## Outward shift of the neighbours and defect formation energy of point defects in crystals that contain ruthenium

The outward shift of the neighbours and defect formation energy given here for 11 point defects in crystals that contain ruthenium are results of PET-OMAD-S calculations run in UPET 0.3.1.

```
crystal     crystal structure                                                               defect  mean outward shift of neighbours (Å)  defect formation energy (eV)
RuO2                 P4_2/mnm  Ru vacancy, +1% biaxial strain in the (001) plane, cell of 23 atoms                                   0.2                         3.202
LaRu2P2                I4/mmm                                   P-on-Ru antisite, cell of 25 atoms                                   0.1                         2.244
Al4RhRu3                Im-3m                                  Al-on-Rh antisite, cell of 32 atoms                                   0.1                         1.311
TaRu3              Cu3Au type                                  Ta-on-Ru antisite, cell of 32 atoms                                   0.0                         0.962
TiRu                CsCl type                                         Ti vacancy, cell of 31 atoms                                   0.0                         3.516
Al3Ru4Mo               I4/mmm                                  Ru-on-Mo antisite, cell of 32 atoms                                   0.0                         1.397
Ru                        hcp                                         Ru vacancy, cell of 35 atoms                                   0.0                         2.952
NbRu6Mo                P4/mmm  Nb vacancy, +2% biaxial strain in the (001) plane, cell of 31 atoms                                  -0.1                         4.844
Ru2B3                P6_3/mmc                                         Ru vacancy, cell of 39 atoms                                  -0.1                         3.053
La7PdRuTe2                 Cm                           La vacancy (site 1 of 7), cell of 32 atoms                                  -0.1                         1.301
Al4CuRu                P4/mmm                                  Cu-on-Al antisite, cell of 24 atoms                                  -0.1                         0.428
```

In this set, the outward shift of the neighbours does not follow the defect formation energy in any clear way. With a defect formation energy of 1.311 eV, the Al-on-Rh antisite in Al4RhRu3 is close to the La vacancy in La7PdRuTe2 at 1.301 eV. The outward shift of the neighbours of the Al-on-Rh antisite in Al4RhRu3, 0.1 Å, differs clearly from the -0.1 Å of the La vacancy in La7PdRuTe2.